# Table of band gap, electron affinity and ionisation energy for films that contain cadmium

Here we look at 6 films that contain cadmium. Their band gap, electron affinity and ionisation energy were calculated in VASP with revTPSS, and the table below shows the results. Before these calculations, all structures were relaxed with a different method, PBE.

| crystal | crystal structure | film | band gap (eV) | electron affinity (eV) | ionisation energy (eV) |
|---|---|---|---|---|---|
| CdPbTeSe(11-20) | R3m | 8.7 Å | 1.78 | 3.383 | 5.165 |
| Cd3TeSeS(010) | Imm2 | 8.9 Å | 1.30 | 4.160 | 5.464 |
| In2CdSe4(101) | I-42m | 5.3 Å | 1.53 | 4.422 | 5.950 |
| Cd2SeS(11-20) | P3m1 | 8.6 Å | 1.85 | 4.187 | 6.034 |
| Mg4CdS5(11-20) | R3m | 8.1 Å | 2.88 | 3.388 | 6.267 |
| CdMoSnO6(11-20) | P312 | 10.7 Å | 2.04 | 5.397 | 7.433 |

As for the band gap, the two ends of the range are marked by Mg4CdS5(11-20) with 2.88 eV and by Cd3TeSeS(010) with 1.30 eV. There is a general tendency in the table for the band gap to increase as the ionisation energy increases. Contrary to this tendency, Cd3TeSeS(010) has a higher ionisation energy than CdPbTeSe(11-20) (5.464 eV against 5.165 eV), while its band gap is smaller (1.30 eV against 1.78 eV).